The table lists band gap, refractive index and static permittivity for 14 crystals of space group C2/m, all computed with PBEsol in VASP 6.6.1. Expect band gaps from PBEsol to be somewhat smaller than experiment.

| crystal | band gap (eV) | long-wavelength refractive index | static relative permittivity |
|---|---|---|---|
| Na3YIn2S6 | 2.0 | 2.4 | 15.00 |
| Al2GaAg3O6 | 1.3 | 2.5 | 10.81 |
| Mg3ZnS4 | 1.7 | 2.5 | 22.07 |
| CaC2 | 2.1 | 2.0 | 9.21 |
| Mg3CdF8 | 5.2 | 1.5 | 6.27 |
| Mg5ZnS6 | 1.8 | 2.5 | 19.46 |
| ThCN | 1.3 | 2.7 | 19.40 |
| Zn2AlGa2InO8 | 2.2 | 2.0 | 11.08 |
| ZnCd2C3N6 | 2.2 | 2.2 | 13.43 |
| Cd2HgC3N6 | 1.3 | 2.3 | 14.53 |
| HfTiGe2O8 | 1.4 | 2.3 | 31.86 |
| Li2AlGaO4 | 4.7 | 1.8 | 13.43 |
| LaScO3 | 2.9 | 2.0 | 13.08 |
| Sc2GaIn3N6 | 1.6 | 3.1 | 50.88 |

Crystals with a larger band gap mostly have a lower refractive index. One exception is Mg3ZnS4. Its band gap is larger than that of Cd2HgC3N6 (1.7 eV vs 1.3 eV), but its refractive index is higher (2.5 vs 2.3). HfTiGe2O8 and Mg5ZnS6 go against the trend too. The band gap is larger for Mg5ZnS6 (1.8 eV against 1.4 eV), but the refractive index of Mg5ZnS6 is higher (2.5 against 2.3). Split the table: the 4 crystals that contain nitrogen average 2.6 in refractive index, the others 2.1.